### Crystals of space group P3m1 that contain sulfur and their calculated band gap and lattice parameter a

For 9 crystals of space group P3m1 that contain sulfur, I calculated the band gap and lattice parameter a with PBEsol, using VASP 6.6.1. The values are collected below. With PBEsol, calculated band gaps tend to be smaller than the measured values. Whether each of these crystals can be synthesised is not something these calculations reveal, and some of them exist only on paper.

```
crystal	band gap (eV)	a (Å)
Ni2SeS	0.0	3.6272
ZnCuS2	0.0	3.6717
MgCu7Se2S6	0.0	3.7059
Zn6TeS5	0.2	3.8711
Mg3Zn5SeS7	1.7	3.8857
Zn3Hg3Se5S	0.0	4.1065
Cd5HgSeS5	0.4	4.1649
Cd2Hg2SeS3	0.0	4.1931
Cd2TeS	0.0	4.3514
```

The largest lattice parameter a in the table belongs to Cd2TeS (4.3514 Å), and the smallest to Ni2SeS (3.6272 Å). Within this table, knowing the lattice parameter a of a crystal tells one little about its band gap.